Below are 6 films with (010) faces that contain selenium. For each one the table gives the ionisation energy, band gap and electron affinity, as calculated with LDA in SIESTA. The geometries come from an earlier relaxation with PBE.

\begin{tabular}{lrrrrr}
\hline
crystal & crystal structure & film & ionisation energy (eV) & band gap (eV) & electron affinity (eV) \\
\hline
Ga2Se3(010) & Cc & 6.0 Å & 5.7 & 1.370 & 4.342 \\
K2Au2GeSe4(010) & Fddd & 7.0 Å & 5.3 & 1.861 & 3.447 \\
Bi2Sb2Te5Se(010) & Cm & 6.4 Å & 4.9 & 0.409 & 4.537 \\
Zn4SeS3(010) & Cm & 3.9 Å & 6.4 & 3.050 & 3.330 \\
Cd2HgTe2Se(010) & Imm2 & 6.9 Å & 5.4 & 1.162 & 4.204 \\
Mg4Te3Se(010) & Cm & 9.0 Å & 6.1 & 2.539 & 3.548 \\
\hline
\end{tabular}

At the top end of the electron affinity range sits Bi2Sb2Te5Se(010) with 4.537 eV, and at the bottom end sits Zn4SeS3(010) with 3.330 eV. There is a general tendency for the electron affinity to be smaller in crystals whose band gap is larger. Exceptions exist. Take Ga2Se3(010): its band gap, 1.370 eV, is larger than that of Cd2HgTe2Se(010), 1.162 eV. Yet its electron affinity, 4.342 eV, is larger than that of Cd2HgTe2Se(010), 4.204 eV.